Table of change in volume per atom and distance to the site's neighbours for point defects in crystals that contain titanium

The table holds change in volume per atom and distance to the site's neighbours for 9 point defects in crystals that contain titanium. The values come from PBE+D3(BJ) calculations run in VASP.

```
crystal     crystal structure                                                              defect  change in volume (%)  mean distance to neighbours (Å)
Hf2TiSe6                 C2/m                                                              25% In                 0.885                             2.74
HfTi4Se10               P-3m1                                          Sb-doped, cell of 45 atoms                 2.189                             2.73
ZrTiSe2S2                P3m1  Br-doped, −3% biaxial strain in the (0001) plane, cell of 24 atoms                 0.669                             2.73
ZrTiS4                  P-3m1                    6.25% As, +1% biaxial strain in the (0001) plane                -0.974                             2.59
LiTi3S6                 P-3m1                                          Cl-doped, cell of 30 atoms                 0.980                             2.54
Ti2Pt3Se10              P-3m1                                                            11.1% Al                 0.185                             2.53
TiSn2Se4S2               P3m1                                                            12.5% Nb                -0.516                             2.49
TiSe2               CdI2 type                                                               25% P                -7.732                             2.48
TiMoS4                  P-6m2                                                            6.25% Cl                -0.722                             2.48
```

The tendency is clear but not strict: a larger change in volume per atom usually means a larger distance to the site's neighbours. Compare Cl-doped LiTi3S6 with Br-doped ZrTiSe2S2: change in volume per atom 0.980 % against 0.669 %, distance to the site's neighbours 2.54 Å against 2.73 Å. The change in volume per atom of Cl-doped LiTi3S6 is larger, yet its distance to the site's neighbours is smaller.